# Calculated band gaps for crystals of space group Fd-3m that contain oxygen

Calculated values of band gaps follow for 14 crystals of space group Fd-3m that contain oxygen. Method: PBEsol. Program: GPAW. Structures were not relaxed in these runs. They had been relaxed earlier with PBE. Note on the mass column: it is taken from the formula and was not calculated.

```
crystal   mean atomic mass (u)  band gap (eV)
LiRhO2                    35.5            1.2
GeO2                      34.9            2.5
Co3O4                     34.4            0.2
CsAlO2                    48.0            4.1
Sn2Bi2O7                  69.8            2.7
Y2Hf2O7                   58.8            3.2
KAlO2                     24.5            2.8
Y2Zr2O7                   42.9            2.8
AlTlO2                    65.8            2.1
Ba2Ta2O7                  68.1            0.9
CuO2                      31.8            0.0
Ge2Bi2O7                  61.4            2.0
Ca2Ta2O7                  50.4            2.3
Cd2Sb2O7                  52.8            0.3
```

There is no clear trend between the mean atomic mass and the band gap here. The band gap of CsAlO2 is the largest in the set (4.1 eV). The band gap of CuO2 is the smallest (0.0 eV).